### Density of states near the Fermi level, density and mean nearest-neighbour distance for a set of crystals of space group I4mm

Listed below are 11 crystals of space group I4mm with their density of states near the Fermi level, density and mean nearest-neighbour distance. These are calculated values, obtained with PBEsol in Quantum ESPRESSO 7.5. The mean atomic mass is simply derived from the formula and is not a calculated result.

| crystal | DOS within 0.2 eV of the Fermi level (states/eV per atom) | mean atomic mass (u) | density (g/cm³) | mean nearest-neighbour distance (Å) |
|---|---|---|---|---|
| Cu2AgAuSn2 | 0.31 | 111.56 | 10.44 | 2.67 |
| TiCu2AgW | 0.86 | 93.33 | 10.98 | 2.67 |
| CuAgAu | 0.30 | 122.80 | 13.61 | 2.66 |
| W2MoSi3Ge3 | 0.18 | 85.09 | 10.03 | 2.61 |
| Al3CuRu | 0.28 | 49.11 | 6.05 | 2.56 |
| VMoS5 | 0.63 | 43.88 | 2.47 | 2.19 |
| BaSrIrO4 | 0.53 | 68.74 | 7.96 | 2.16 |
| HfTiNbN3 | 0.37 | 60.21 | 9.51 | 2.12 |
| ZrTi2N2O | 0.52 | 38.50 | 6.20 | 2.10 |
| Ti2Nb2VN5 | 0.51 | 40.25 | 6.90 | 2.09 |
| SrHfCuO4 | 0.09 | 56.24 | 7.70 | 2.05 |

The density ranges from 2.47 g/cm³ for VMoS5 to 13.61 g/cm³ for CuAgAu. There is a general tendency for the mean atomic mass to be higher where the density is higher. An exception can be seen in ZrTi2N2O, whose density (6.20 g/cm³) is higher than that of VMoS5 (2.47 g/cm³), while its mean atomic mass (38.50 u) is lower than that of VMoS5 (43.88 u). Density is the mean atomic mass over the volume per atom. For VMoS5 the mean atomic mass is the larger, but so is the volume per atom, 29.493 Å³ against 10.315 Å³ for ZrTi2N2O, and the volume wins. That is why VMoS5 is the less dense crystal. Averaged over the 3 crystals that contain silver, the density is 11.68 g/cm³. For the remaining crystals it is 7.10 g/cm³.